Calculated change in volume per atom and distance to the site's neighbours for point defects in crystals that contain arsenic

This table gives the change in volume per atom and distance to the site's neighbours of 12 point defects in crystals that contain arsenic. The values are results of calculations with PBE in the unnamed plane-wave code.

```
crystal       crystal structure                      defect  change in volume (%)  mean distance to neighbours (Å)
Ga7Sb3As3P                   P1  Be-doped, cell of 28 atoms                −2.323                           2.3650
AlTlAsP                     R3m  Ti-doped, cell of 32 atoms                −1.448                           2.4537
InAs                zinc blende                    6.25% Si                −0.952                           2.4491
Al6GaAs2P5                  R3m  Ge-doped, cell of 42 atoms                 0.220                           2.4602
GaInAsP                      Cm                    16.7% Si                 0.410                           2.5124
Ga4Bi3As                   Amm2   S-doped, cell of 32 atoms                 0.554                           2.6252
Ba3BAsO3               P6_3/mmc                     16.7% F                 0.800                           1.5050
Al4Ga4Sb5As3                 Cm  Sn-doped, cell of 32 atoms                 1.779                           2.8119
SrPtAs                 P6_3/mmc  Pb-doped, cell of 24 atoms                 2.430                           2.7107
GaIn3As4                    R3m  Te-doped, cell of 32 atoms                 2.475                           2.8586
Ca2Mg4AsN3                   Cm  La-doped, cell of 30 atoms                 4.883                           2.8238
SrPd2As2                 P4/mmm                      25% In                 6.000                           2.7776
```

On the whole, the distance to the site's neighbours is larger where the change in volume per atom is larger. This is a tendency, not a law. Not every pair follows this. Ba3BAsO3 with 16.7% F has a change in volume per atom of 0.800 %, and Ti-doped AlTlAsP one of −1.448 %. The distance to the site's neighbours of Ba3BAsO3 with 16.7% F is smaller, however, at 1.5050 Å compared with 2.4537 Å. The distance to the site's neighbours reaches its maximum for Te-doped GaIn3As4 and its minimum for Ba3BAsO3 with 16.7% F. The two values are 2.8586 Å and 1.5050 Å.